The table lists gap between filled and empty levels and maximum shift of a host atom for 16 point defects in crystals that contain selenium. All values were calculated with optB88-vdW in CP2K.

| crystal | crystal structure | defect | gap between filled and empty levels (eV) | max. shift of a host atom (Å) |
|---|---|---|---|---|
| Zn2SeS | R3m | Se vacancy (site 1 of 2), cell of 31 atoms | 1.39 | 0.9 |
| GeSnSe2 | Pmc2_1 | Ge-on-Sn antisite, cell of 32 atoms | 0.82 | 0.1 |
| BaSe3 | P-42_1m | Se vacancy (6-fold site), cell of 31 atoms | 0.74 | 0.8 |
| Pb3Se2S | Immm | S interstitial, cell of 31 atoms | 0.50 | 1.0 |
| Sb4Te2Se3S | Cm | S-on-Se antisite (site 1 of 3), cell of 30 atoms | 0.40 | 0.1 |
| GeSb2Te2Se2 | R3m | Te vacancy (next to 3 Sb), cell of 27 atoms | 0.14 | 0.4 |
| PtSn3Se8 | P2/m | Pt interstitial, cell of 25 atoms | 0.04 | 0.5 |
| Zn2Hg2SeS3 | P3m1 | S vacancy (next to 1 Hg and 3 Zn), cell of 31 atoms | 0.02 | 1.7 |
| Pb4TeSe3 | Cmmm | Pb interstitial, cell of 33 atoms | 0.00 | 1.4 |
| WMoSe4 | P-6m2 | Mo vacancy, −1.6% biaxial strain in the (0001) plane, cell of 23 atoms | 0.00 | 0.1 |
| W3MoTe3Se5 | P3m1 | Te-on-W antisite (site 2 of 3), cell of 36 atoms | 0.00 | 0.7 |
| PdSeS | P2_1/c | Pd-on-Se antisite, cell of 24 atoms | 0.00 | 0.4 |
| Sb2TeSe2 | R3m | Sb vacancy (next to 6 Se), cell of 34 atoms | 0.00 | 0.1 |
| GeSn2Te2Se | P3m1 | O interstitial, cell of 25 atoms | 0.00 | 1.1 |
| PtSnSe2S2 | P3m1 | Sn-on-S antisite (next to 3 Sn), cell of 24 atoms | 0.00 | 0.1 |
| W2Te2SeS | P3m1 | W vacancy (next to 3 S and 3 Te), cell of 23 atoms | 0.00 | 0.4 |

No clear pattern links the gap between filled and empty levels to the maximum shift of a host atom in this set. The mean maximum shift of a host atom is 0.2 Å among the 3 crystals that contain antimony. It is 0.7 Å among the others.